Data for selenium vacancies: defect formation energy, maximum shift of a host atom and gap between filled and empty levels

I used the unnamed code with r2SCAN to calculate the defect formation energy, maximum shift of a host atom and gap between filled and empty levels of 8 selenium vacancies. The table collects the results.

\begin{tabular}{lrrrrr}
\hline
crystal & crystal structure & defect & defect formation energy (eV) & max. shift of a host atom (Å) & gap between filled and empty levels (eV) \\
\hline
GaCuSeS & Cc & Se vacancy, +0.75\% biaxial strain in the (001) plane, cell of 31 atoms & 2.7 & 0.62 & 0.9 \\
MgZn6Te2Se5 & R3m & Se vacancy (site 4 of 5), cell of 41 atoms & 3.8 & 0.84 & 1.0 \\
MgZn4Se4S & R3m & Se vacancy (site 1 of 4), cell of 29 atoms & 4.0 & 0.40 & 1.8 \\
LiAsSe2 & C2/m & Se vacancy (6-fold site), cell of 31 atoms & 0.9 & 0.43 & 0.4 \\
SnPb3Se4 & Pmn2\_1 & Se vacancy (site 3 of 3), cell of 31 atoms & 2.4 & 0.49 & 0.4 \\
Zn5TeSe3S & Imm2 & Se vacancy (site 2 of 3), cell of 29 atoms & 4.0 & 0.76 & 1.8 \\
Zn4CdTeSe4 & R3m & Se vacancy (site 1 of 4), cell of 29 atoms & 3.4 & 0.90 & 0.1 \\
ZnSe & R3m & Se vacancy (site 4 of 4), cell of 31 atoms & 3.9 & 0.84 & 1.9 \\
\hline
\end{tabular}

Where the gap between filled and empty levels is larger, the defect formation energy tends to be higher too. The tendency does not hold for the Se vacancy in LiAsSe2 and the Se vacancy in Zn4CdTeSe4. The gap between filled and empty levels of the Se vacancy in LiAsSe2 is larger (0.4 eV against 0.1 eV), but its defect formation energy (0.9 eV) is lower than that of the Se vacancy in Zn4CdTeSe4 (3.4 eV). The 5 crystals that contain zinc have a mean defect formation energy of 3.8 eV, the others one of 2.0 eV. The defects are neutral, and their energies are for atoms exchanged with the pure elements.